**Point defects in crystals that contain chromium: change in volume per atom, maximum atomic spin moment and maximum gap near the Fermi level**

The change in volume per atom, maximum atomic spin moment and maximum gap near the Fermi level given here for 13 point defects in crystals that contain chromium were calculated, with PBEsol as the method and VASP as the code.

| crystal | crystal structure | defect | change in volume (%) | max. spin moment of an atom (μB) | max. gap near the Fermi level (eV) |
|---|---|---|---|---|---|
| K3NaCr2O8 | P-3m1 | 12.5% Br | 14.34 | 0.8 | 2.522 |
| Li3CrO4 | Pmn2_1 | 12.5% F | 0.83 | 1.7 | 2.375 |
| CuCrO2 | C2/m | Sc-doped, cell of 32 atoms | 2.48 | 2.7 | 1.163 |
| CrAgSe2 | R3m | Rb-doped, cell of 28 atoms | 3.99 | 3.0 | 0.252 |
| CrBO3 | R-3c | 8.33% Cl | 9.04 | 3.2 | 0.759 |
| CrF3 | R-3c | Zn-doped, cell of 32 atoms | 0.78 | 2.8 | 1.007 |
| CrInO3 | R3c | Co-doped, cell of 40 atoms | -0.99 | 2.8 | 0.446 |
| LiCrPBr | P3m1 | Te-doped, cell of 36 atoms | 0.72 | 2.9 | 0.259 |
| KCrAs2S7 | C2 | Te-doped, cell of 33 atoms | 3.08 | 2.7 | 0.380 |
| ZnCr2O4 | spinel | N-doped, cell of 28 atoms | -0.44 | 2.8 | 0.398 |
| NaCrS2 | R-3m | 7.14% P | 0.08 | 2.9 | 0.552 |
| CrH12IN4Cl2 | C2/m | Se-doped, cell of 40 atoms | -0.03 | 2.8 | 1.151 |
| MgCrO4 | Cmcm | 25% Nb | 3.16 | 0.2 | 2.243 |

As a rule, the maximum gap near the Fermi level tends to be smaller where the maximum atomic spin moment is larger. An example that does not fit is CrBO3 with 8.33% Cl, whose maximum atomic spin moment (3.2 μB) is larger than that of Te-doped KCrAs2S7 (2.7 μB), although its maximum gap near the Fermi level (0.759 eV) is larger than that of Te-doped KCrAs2S7 (0.380 eV). Likewise, NaCrS2 with 7.14% P has a larger maximum atomic spin moment than N-doped ZnCr2O4, at 2.9 μB compared with 2.8 μB, and still its maximum gap near the Fermi level is larger, with 0.552 eV for NaCrS2 with 7.14% P against 0.398 eV for N-doped ZnCr2O4. The 7 crystals that contain oxygen have a mean maximum gap near the Fermi level of 1.415 eV, the others one of 0.600 eV. The maximum gap near the Fermi level ranges from 0.252 eV for Rb-doped CrAgSe2 to 2.522 eV for K3NaCr2O8 with 12.5% Br.